I run PBEsol calculations in the unnamed plane-wave code for 9 crystals that contain bismuth, and the table shows the resulting band gaps. Unlike the other columns, the mean atomic mass follows directly from the formula.

| crystal | mean atomic mass (u) | band gap (eV) |
|---|---|---|
| BiCl3 (Pnma) | 78.83 | 3.1 |
| BiClO (P4/nmm) | 86.81 | 2.5 |
| BiBrO (P4/nmm) | 101.63 | 2.1 |
| Bi4Te3 (Cm) | 174.10 | 0.2 |
| Li3LaBi2 (P-3m1) | 96.28 | 0.1 |
| BiS (rock salt) | 120.52 | 0.0 |
| CoBi3 (Pnma) | 171.47 | 0.0 |
| Mg2BiAs2 (Immm) | 81.49 | 0.0 |
| Be3BiSb (Pm-3m) | 71.56 | 0.0 |

Sorting by mean atomic mass does not bring the band gap into any clear order in this set.